Each of the 7 films that contain zirconium in this table comes with its mean nearest-neighbour distance, band gap, electron affinity and ionisation energy, as calculated with PBEsol in the unnamed code.

| crystal | crystal structure | film | mean nearest-neighbour distance (Å) | band gap (eV) | electron affinity (eV) | ionisation energy (eV) |
|---|---|---|---|---|---|---|
| Zr2AuIrSn2(11-20) | R3m | 4.5 Å | 2.624 | 0.1 | 4.03 | 4.181 |
| ZrHfO4(010) | Pmmn | 7.2 Å | 2.006 | 3.5 | 2.37 | 5.879 |
| Zr5Si5S4O16(001) | – | 13 Å, S at the surface | 1.798 | 1.3 | 4.63 | 5.956 |
| ZrTiO4(100) | I-4m2 | 5.8 Å | 1.892 | 2.6 | 4.04 | 6.658 |
| ZrGe2O6(10-10) | P-31m | 12.7 Å | 1.868 | 2.7 | 4.36 | 7.082 |
| ZrO2(100) | Pca2_1 | 5.3 Å | 2.004 | 3.8 | 3.60 | 7.358 |
| ZrSiO4(001) | – | 13 Å, O at the surface | 1.735 | 4.1 | 3.32 | 7.448 |

ZrSiO4(001) has the largest band gap in the table, at 4.1 eV, and Zr2AuIrSn2(11-20) the smallest, at 0.1 eV. The band gap generally follows the ionisation energy. Crystals with a higher ionisation energy mostly show a larger band gap, even if not all of them do.

ZrTiO4(100) and ZrHfO4(010) go against this trend. ZrTiO4(100) has the higher ionisation energy (6.658 eV against 5.879 eV), yet its band gap is smaller, at 2.6 eV against 3.5 eV. With 5.879 eV and 5.956 eV, ZrHfO4(010) and Zr5Si5S4O16(001) are almost twins in ionisation energy. Their band gap is another matter: 3.5 eV for ZrHfO4(010), 1.3 eV for Zr5Si5S4O16(001).